For 12 films with (11-20) faces, the mean nearest-neighbour distance, density of states near the Fermi level and work function were calculated with PBEsol in the unnamed plane-wave code. The results are given below.

| crystal | crystal structure | film | mean nearest-neighbour distance (Å) | DOS within 0.2 eV of the Fermi level (states/eV per atom) | work function (eV) |
|---|---|---|---|---|---|
| GaInTe2(11-20) | R-3m | 6.3 Å | 2.801 | 0.28 | 4.36 |
| BaZnGaPt(11-20) | R3m | 8.8 Å | 2.684 | 0.67 | 3.13 |
| SrPdAs(11-20) | P6_3/mmc | 6.4 Å | 2.664 | 1.16 | 3.58 |
| Hf2AsP(11-20) | P6_3/mmc | 9.2 Å | 2.518 | 0.47 | 4.01 |
| TiAl2W3C2(11-20) | P3m1 | 6.0 Å | 2.197 | 0.66 | 4.04 |
| Ta2W2CN3(11-20) | P3m1 | 7.3 Å | 2.104 | 0.44 | 4.65 |
| TiTaWC3(11-20) | P3m1 | 7.7 Å | 2.081 | 0.50 | 4.18 |
| TiTaC(11-20) | P3m1 | 7.6 Å | 2.067 | 0.76 | 3.43 |
| Ti4C3N(11-20) | R-3m | 7.6 Å | 2.060 | 0.34 | 3.91 |
| Ti2CN(11-20) | R-3m | 7.5 Å | 2.042 | 0.34 | 3.68 |
| HfVN2(11-20) | P-6m2 | 7.3 Å | 2.024 | 0.66 | 3.90 |
| Ba3Ni3Cl4F14(11-20) | – | 11 Å, Cl at the surface | 2.009 | 0.32 | 5.91 |

In general, a larger work function goes with a lower density of states near the Fermi level in this table. Compare TiAl2W3C2(11-20) and Ti2CN(11-20): the work function is 4.04 eV for TiAl2W3C2(11-20) and 3.68 eV for Ti2CN(11-20), so TiAl2W3C2(11-20) has the larger work function. Its density of states near the Fermi level is nevertheless higher, at 0.66 states/eV per atom against 0.34 states/eV per atom.

Likewise, TiTaWC3(11-20) has a larger work function than Ti4C3N(11-20) (4.18 eV and 3.91 eV), while its density of states near the Fermi level of 0.50 states/eV per atom is higher than the 0.34 states/eV per atom found for Ti4C3N(11-20). At 5.91 eV, the work function of Ba3Ni3Cl4F14(11-20) is the largest in the set. The work function of BaZnGaPt(11-20), 3.13 eV, is the smallest.